Formation energy, mean nearest-neighbour distance and bulk modulus for a set of crystals of space group Pmm2

We computed the formation energy, mean nearest-neighbour distance and bulk modulus of 11 crystals of space group Pmm2 with PET-MAD-S 1.6 in UPET. The values are listed below.

<table>
<tr><th>crystal</th><th>formation energy (eV/atom)</th><th>mean nearest-neighbour distance (Å)</th><th>bulk modulus (GPa)</th></tr>
<tr><td>In4Sb3P</td><td>−0.24</td><td>2.70</td><td>47</td></tr>
<tr><td>Al5GaSb5As</td><td>−0.30</td><td>2.61</td><td>53</td></tr>
<tr><td>ZnCdSeS</td><td>−0.85</td><td>2.44</td><td>60</td></tr>
<tr><td>GaCuSeS</td><td>−0.64</td><td>2.32</td><td>72</td></tr>
<tr><td>CuAg5Sb2</td><td>0.10</td><td>2.91</td><td>88</td></tr>
<tr><td>Zr3Nb3Ga2</td><td>−0.26</td><td>2.71</td><td>106</td></tr>
<tr><td>TiTaVMoSi8</td><td>−0.33</td><td>2.48</td><td>151</td></tr>
<tr><td>ZrTiMo2N4</td><td>−1.10</td><td>2.15</td><td>244</td></tr>
<tr><td>HfTi2VN4</td><td>−1.73</td><td>2.12</td><td>262</td></tr>
<tr><td>NbVN2</td><td>−1.32</td><td>2.14</td><td>273</td></tr>
<tr><td>TiWN2</td><td>−1.20</td><td>2.15</td><td>285</td></tr>
</table>

The formation energy is highest for CuAg5Sb2 (0.10 eV/atom) and lowest for HfTi2VN4 (−1.73 eV/atom). Looking down the table, one sees that the formation energy mostly follows the mean nearest-neighbour distance: crystals with a larger mean nearest-neighbour distance usually have a higher formation energy. ZnCdSeS is an exception to this trend: its mean nearest-neighbour distance is larger than that of GaCuSeS (2.44 Å against 2.32 Å), yet its formation energy is lower (−0.85 eV/atom against −0.64 eV/atom). Averaged over the 4 crystals that contain nitrogen, the formation energy is −1.34 eV/atom. For the others, the mean is −0.36 eV/atom.